### Crystals that contain aluminium: density of states near the Fermi level and Fermi velocity

Calculated density of states near the Fermi level and Fermi velocity (method PBE, code GPAW 26.7.0) are tabulated for 8 crystals that contain aluminium. Geometries were taken from a prior relaxation with LDA. Unlike the other columns, the mean atomic mass does not come from the calculations but from the formula.

```
crystal      structure  DOS within 0.2 eV of the Fermi level (states/eV per atom)  mean atomic mass (u)  mean Fermi velocity (×10⁵ m/s)
BeAl           WC type                                                        0.4                  18.0                           12.13
Al2Ru     antifluorite                                                        0.4                  51.7                            7.83
AlIr              R-3m                                                        0.5                 109.6                            7.03
TiAl3           I4/mmm                                                        0.4                  32.2                            4.74
AlCoTeSe          P3m1                                                        0.6                  73.1                            4.45
AlOs2Mo        Heusler                                                        0.6                 125.8                            3.69
AlMo2         fluorite                                                        1.2                  73.0                            3.44
AlCo2Mo        Heusler                                                        0.9                  60.2                            2.50
```

Of all entries, the Fermi velocity is highest for BeAl, at 12.13 ×10⁵ m/s, and lowest for AlCo2Mo, at 2.50 ×10⁵ m/s. Across the table, the density of states near the Fermi level largely falls as the Fermi velocity rises. AlIr and TiAl3 do not follow this: AlIr has the higher Fermi velocity (7.03 ×10⁵ m/s against 4.74 ×10⁵ m/s), but its density of states near the Fermi level is higher (0.5 states/eV per atom against 0.4 states/eV per atom). The mean Fermi velocity is 3.21 ×10⁵ m/s for the 3 crystals that contain molybdenum and 7.24 ×10⁵ m/s for all others.